For 14 point defects in crystals that contain niobium, we calculated the density of states near the Fermi level and distance to the site's neighbours with PBEsol, using VASP. The results are collected in the following table.

\begin{tabular}{lrrrr}
\hline
crystal & crystal structure & defect & DOS within 0.4 eV of the Fermi level (states/eV per atom) & mean distance to neighbours (Å) \\
\hline
Ta4NbC5 & R-3m & Si-doped, cell of 40 atoms & 0.3 & 2.412 \\
Nb3C2I & P-3m1 & 16.7\% W & 0.5 & 2.119 \\
TiNbGe2 & Cmmm & 12.5\% Ta & 0.6 & 2.610 \\
TiTa2Nb3N6 & P3m1 & 16.7\% Cl & 0.4 & 2.658 \\
NbP & WC type & 12.5\% Cr, +1.5\% biaxial strain in the (0001) plane & 0.4 & 2.445 \\
Nb2Cr2CN & P4mm & Al-doped, cell of 24 atoms & 0.5 & 2.071 \\
Nb2CS & P6\_3/mmc & B-doped, cell of 32 atoms & 0.4 & 2.240 \\
Ti2Nb2CN3 & Pmmm & Sn-doped, cell of 32 atoms & 0.4 & 2.194 \\
NbPbO3 & cubic perovskite & 25\% In & 0.3 & 2.894 \\
NbS & NiAs type & Te-doped, cell of 36 atoms & 0.6 & 2.730 \\
NbAl10Mo & R-3 & 2.5\% Zn & 0.3 & 2.804 \\
NbMo3N4 & P-6m2 & W-doped, cell of 32 atoms & 0.4 & 2.148 \\
Nb4WCN4 & P3m1 & S-doped, cell of 40 atoms & 0.3 & 2.326 \\
Ta2NbVN4 & P3m1 & 25\% W & 0.3 & 2.153 \\
\hline
\end{tabular}

The largest distance to the site's neighbours in the table belongs to NbPbO3 with 25% In, with 2.894 Å, and the smallest to Al-doped Nb2Cr2CN, with 2.071 Å. In this table, the distance to the site's neighbours and the density of states near the Fermi level show no clear relation.